**The distance to the site's neighbours and change in volume per atom of point defects in crystals that contain phosphorus as calculated**

I used the unnamed code with PBEsol to calculate the distance to the site's neighbours and change in volume per atom of 10 point defects in crystals that contain phosphorus. The table collects the results.

| crystal | crystal structure | defect | mean distance to neighbours (Å) | change in volume (%) |
|---|---|---|---|---|
| BaMn2P2 | I4/mmm | C-doped, cell of 25 atoms | 1.91 | -1.59 |
| AlIn4As2P3 | R3m | 6.25% Zn | 2.42 | -1.49 |
| CaCdGeP2 | P6_3mc | Au-doped, cell of 30 atoms | 2.44 | -1.05 |
| AlPO4 | I-4 | 12.5% Si, −1.5% biaxial strain in the (001) plane | 1.64 | -0.38 |
| AlGa5As3P3 | Cm | Si-doped, cell of 36 atoms | 2.37 | -0.21 |
| Na2PS3 | C2/m | Ca-doped, cell of 36 atoms | 2.83 | 0.72 |
| AlP | NiAs type | Ge-doped, cell of 48 atoms | 2.59 | 0.77 |
| Pd3P | Pnma | As-doped, cell of 32 atoms | 2.48 | 0.90 |
| Cd2Sn2Sb3P | C2 | 12.5% Bi | 2.97 | 2.25 |
| RuPSe | P2_1/c | 25% Te | 2.53 | 6.87 |

The distance to the site's neighbours ranges from 1.64 Å for AlPO4 with 12.5% Si to 2.97 Å for Cd2Sn2Sb3P with 12.5% Bi. I find that a larger distance to the site's neighbours usually goes with a larger change in volume per atom here. The tendency does not hold for AlIn4As2P3 with 6.25% Zn and AlPO4 with 12.5% Si. The distance to the site's neighbours of AlIn4As2P3 with 6.25% Zn is larger (2.42 Å against 1.64 Å), but its change in volume per atom (-1.49 %) is smaller than that of AlPO4 with 12.5% Si (-0.38 %).